What follows is a table of 7 films with (111) faces with their density of states near the Fermi level and maximum atomic spin moment, each value calculated with WC in FLEUR MaX-R8.1. I should add that the structures used here had already been relaxed with PBEsol.

```json
[
  {"crystal": "Fe(111)", "crystal structure": "fcc", "film": "3.9 Å", "DOS within 0.2 eV of the Fermi level (states/eV per atom)": 1.996, "max. spin moment of an atom (μB)": 0.0},
  {"crystal": "Ni(111)", "crystal structure": "fcc", "film": "14.0 Å", "DOS within 0.2 eV of the Fermi level (states/eV per atom)": 1.683, "max. spin moment of an atom (μB)": 0.7},
  {"crystal": "FeCo(111)", "crystal structure": "–", "film": "8 Å, Co at the surface", "DOS within 0.2 eV of the Fermi level (states/eV per atom)": 1.569, "max. spin moment of an atom (μB)": 1.5},
  {"crystal": "Mn3Ge(111)", "crystal structure": "Cu3Au type", "film": "6.2 Å", "DOS within 0.2 eV of the Fermi level (states/eV per atom)": 1.408, "max. spin moment of an atom (μB)": 2.0},
  {"crystal": "Fe3Pt(111)", "crystal structure": "Cu3Au type", "film": "6.4 Å", "DOS within 0.2 eV of the Fermi level (states/eV per atom)": 1.304, "max. spin moment of an atom (μB)": 2.8},
  {"crystal": "Co(111)", "crystal structure": "fcc", "film": "10.0 Å", "DOS within 0.2 eV of the Fermi level (states/eV per atom)": 1.128, "max. spin moment of an atom (μB)": 1.8},
  {"crystal": "FeNi3(111)", "crystal structure": "Cu3Au type", "film": "6.0 Å", "DOS within 0.2 eV of the Fermi level (states/eV per atom)": 0.979, "max. spin moment of an atom (μB)": 2.9}
]
```

Of all the crystals in the table, Fe(111) has the highest density of states near the Fermi level, at 1.996 states/eV per atom, while FeNi3(111) has the lowest, at 0.979 states/eV per atom. The maximum atomic spin moment tends to move opposite to the density of states near the Fermi level, in the sense that crystals whose density of states near the Fermi level is higher mostly have a smaller maximum atomic spin moment. Not every pair fits, though. Mn3Ge(111) has a density of states near the Fermi level of 1.408 states/eV per atom and Co(111) one of 1.128 states/eV per atom, so Mn3Ge(111) is the one with the higher density of states near the Fermi level, and still its maximum atomic spin moment of 2.0 μB is larger than the 1.8 μB of Co(111).